# Calculated maximum zone-centre phonon frequency without LO shift and transverse speed of sound for crystals of two elements

The following data cover 9 crystals of two elements. For each, the table gives the maximum zone-centre phonon frequency without LO shift and transverse speed of sound, calculated with SevenNet-l3i5 in SevenNet 0.13.0.

```
crystal,"max. phonon at Γ, no LO shift (cm⁻¹)",transverse speed of sound (km/s)
PbS (rock salt),35.6,1.847
ScIn3 (Cu3Au type),133.3,1.397
Co2Ir (Immm),270.8,2.882
Fe7Cu (Fm-3m),275.4,2.056
Co5Pd3 (Pm),324.7,2.316
Al5Co (I4/mcm),407.6,3.135
Si9Sn (I-4m2),444.1,3.779
ZrO2 (fluorite),547.1,3.947
TiC (rock salt),553.0,5.854
```

As a rule, crystals with a higher transverse speed of sound also have a higher maximum zone-centre phonon frequency without LO shift, though the tendency is not strict. Compare PbS with ScIn3: the transverse speed of sound of PbS is higher (1.847 km/s against 1.397 km/s), while its maximum zone-centre phonon frequency without LO shift is lower (35.6 cm⁻¹ against 133.3 cm⁻¹). This runs against the tendency. The transverse speed of sound ranges from 1.397 km/s for ScIn3 to 5.854 km/s for TiC.